# A look at distance to the site's neighbours and substitution energy in aluminium-doped crystals that contain cobalt

Here are 7 aluminium-doped crystals that contain cobalt, each with its distance to the site's neighbours and substitution energy. The numbers come from calculations with PBE, run in the unnamed plane-wave code.

| crystal | crystal structure | defect | mean distance to neighbours (Å) | substitution energy (eV) |
|---|---|---|---|---|
| CoPdO2 | R-3m | Al-doped, cell of 28 atoms | 1.903 | −4.6 |
| TiNbCo4 | F-43m | Al-doped, cell of 24 atoms | 2.388 | −0.7 |
| Na2CoSnO4 | C2/m | Al-doped, cell of 32 atoms | 2.000 | −4.3 |
| CoNiSi3Ge | R3m | Al-doped, cell of 24 atoms | 2.542 | 2.6 |
| LuGa5Co | P4/mmm | Al-doped, cell of 28 atoms | 2.486 | −0.1 |
| CoPtSi4 | R-3m | Al-doped, cell of 24 atoms | 2.564 | 3.2 |
| Ti2CoNiO6 | R3 | Al-doped, cell of 40 atoms | 1.962 | −4.7 |

- Of all the crystals here, Al-doped CoPtSi4 has the highest substitution energy, at 3.2 eV. Al-doped Ti2CoNiO6 has the lowest, at −4.7 eV.
- As a rule, the substitution energy is higher where the distance to the site's neighbours is larger.
- Al-doped Ti2CoNiO6 and Al-doped CoPdO2 break the pattern. The distance to the site's neighbours of Al-doped Ti2CoNiO6, 1.962 Å, is larger than the 1.903 Å of Al-doped CoPdO2. Even so, its substitution energy is lower: −4.7 eV against −4.6 eV.
- The 3 crystals that contain oxygen have a mean substitution energy of −4.5 eV. The others average 1.2 eV.